**Calculated mean nearest-neighbour distance and surface energy of films that contain phosphorus**

Using UPET 0.3.1 at the PET-OMAD-S level, we calculated the mean nearest-neighbour distance and surface energy of 15 films that contain phosphorus. The results are tabulated below.

```
crystal             crystal structure    film  mean nearest-neighbour distance (Å)  surface energy (J/m²)
Mg3P2(11-20)                    P-3m1  12.4 Å                                2.554                    0.9
InP(110)                    rock salt   3.9 Å                                2.530                    0.6
Nb6AsP5(010)                     Imm2  10.1 Å                                2.485                    2.9
AlIn2AsP2(11-20)                 P3m1   8.3 Å                                2.453                    0.7
Al3In2As3P2(11-20)                R3m   6.1 Å                                2.443                    0.7
ZrMoP2(11-20)                   P-6m2   4.9 Å                                2.441                    2.0
Ga3SbAsP(010)                    Imm2   8.1 Å                                2.429                    0.6
WP2(100)                         C2/m   3.7 Å                                2.420                    1.7
Ga2InAs2P(100)                   Imm2   6.1 Å                                2.411                    0.7
AlIn2P3(100)                     Imm2   8.1 Å                                2.411                    0.8
AlGaAsP(11-20)                   P3m1   5.9 Å                                2.369                    0.8
HgP4(010)                      P2_1/c  13.0 Å                                2.265                    0.6
Mg3PN(100)                       Pnma  11.8 Å                                2.171                    1.1
Al3PN2(110)                    Cmc2_1   5.0 Å                                1.923                    1.3
AlPO4(100)                        I-4   7.6 Å                                1.585                    1.1
```

The surface energy does not appear to follow the mean nearest-neighbour distance in any consistent way here. WP2(100) and Ga2InAs2P(100) have almost the same mean nearest-neighbour distance (2.420 Å and 2.411 Å) but clearly different values of surface energy (1.7 J/m² and 0.7 J/m²).